**Mean nearest-neighbour distance, net spin moment per atom and formation energy for crystals that contain lead**

For 8 crystals that contain lead, the mean nearest-neighbour distance, net spin moment per atom and formation energy were calculated in VASP 6.6.1 with PBEsol. The results are tabulated here.

| crystal | mean nearest-neighbour distance (Å) | net moment per atom (μB) | formation energy (eV/atom) |
|---|---|---|---|
| VMnPb2O6 (Pmm2) | 1.9749 | 0.4 | −1.7660 |
| Mn4Co8PbSb3 (Pm-3m) | 2.5516 | 1.4 | −0.0155 |
| Ti2Fe4PbC (R-3m) | 2.1435 | 0.4 | 0.2473 |
| Mn3Co2NiPb6 (Cmmm) | 2.6774 | 0.5 | 0.2717 |
| V3Mn3SnPb (P3m1) | 2.5230 | 0.3 | 0.1201 |
| CoPb (CsCl type) | 2.8094 | 0.5 | 0.5544 |
| NbFePb2O6 (P4/mmm) | 2.1053 | 0.3 | −1.7842 |
| ZrCo2PbO6 (P4/mmm) | 1.9898 | 0.0 | −1.5775 |

In most cases, the formation energy is higher where the mean nearest-neighbour distance is larger. One case against the trend: for Mn4Co8PbSb3 the mean nearest-neighbour distance is 2.5516 Å and the formation energy is −0.0155 eV/atom, for Ti2Fe4PbC the mean nearest-neighbour distance is 2.1435 Å and the formation energy is 0.2473 eV/atom. The larger mean nearest-neighbour distance here comes with the lower formation energy. For CoPb the mean nearest-neighbour distance is 2.8094 Å, the largest mean nearest-neighbour distance listed. For VMnPb2O6 it is 1.9749 Å, the smallest mean nearest-neighbour distance listed.